Calculations with r2SCAN+rVV10, run in the unnamed code, gave the band gap, density and effective hole mass of 9 crystals that contain lanthanum, which are listed in the table. Unlike the other columns, the mean atomic mass did not come from the calculations. It followed directly from the formula.

| crystal | structure | band gap (eV) | mean atomic mass (u) | density (g/cm³) | hole mass (mₑ) |
|---|---|---|---|---|---|
| LaNiBi | half-Heusler | 0.50 | 135.5 | 9.1 | 0.2 |
| LaScGa2O6 | I-42m | 3.59 | 41.9 | 6.4 | 1.0 |
| La3ScO6 | Cm | 3.95 | 55.8 | 6.0 | 1.9 |
| NaSrLaTi4PbO12 | P-42m | 2.00 | 42.0 | 5.9 | 0.9 |
| LaLuTa2S8 | Cm | 0.52 | 77.7 | 5.6 | 2.0 |
| LaYGeI2 | P2/m | 0.41 | 110.8 | 5.3 | 0.7 |
| La4Te3S3 | R3m | 1.19 | 103.5 | 5.1 | 2.4 |
| LaYTa2S8 | Cm | 0.40 | 70.5 | 5.1 | 2.2 |
| LaScTa2S8 | Cm | 0.77 | 66.9 | 4.7 | 2.2 |

The effective hole mass and the density mostly ran in opposite directions: crystals with a larger effective hole mass generally showed a lower density. La3ScO6 did not follow this tendency. Its effective hole mass was larger than that of LaYGeI2 (1.9 mₑ against 0.7 mₑ), yet its density was higher, at 6.0 g/cm³ against 5.3 g/cm³. The largest effective hole mass in the table was found for La4Te3S3 (2.4 mₑ), the smallest effective hole mass for LaNiBi (0.2 mₑ).